This page gives calculated work function and density of states near the Fermi level for 15 films with (110) faces. The calculations were done in GPAW at the r2SCAN level. All geometries were relaxed with PBEsol beforehand.

```
crystal         crystal structure                    film  work function (eV)  DOS within 0.2 eV of the Fermi level (states/eV per atom)
HfRu(110)               CsCl type                   6.8 Å                4.47                                                      0.578
Al(110)                       fcc                   7.1 Å                4.02                                                      0.374
AlCu(110)                  P4/mmm                   4.0 Å                4.54                                                      0.328
Ta3Co2Mo(110)                Fmm2                   4.2 Å                4.14                                                      1.080
TiSiGe(110)                  C2/c                   7.6 Å                3.39                                                      0.550
W(110)                        bcc                  17.9 Å                4.87                                                      0.540
ScP(110)                rock salt                   9.3 Å                4.37                                                      0.296
NbPt2(110)                   Immm                   9.1 Å                4.79                                                      0.563
WMoSi2Ge2(110)               C2/m                  12.0 Å                5.03                                                      0.428
In6CuAg(110)                 C2/m                   7.8 Å                4.14                                                      0.397
CuIr(110)                  P4/mmm                   3.8 Å                5.22                                                      2.451
ScAg(110)                       –  7 Å, Sc at the surface                3.60                                                      1.048
Ca(110)                       fcc                  17.4 Å                2.87                                                      1.210
Hf2Pd(110)                 I4/mmm                  11.5 Å                3.99                                                      0.693
AlCo(110)               CsCl type                  12.0 Å                4.92                                                      0.459
```

For these crystals, knowing the work function tells you little about the density of states near the Fermi level.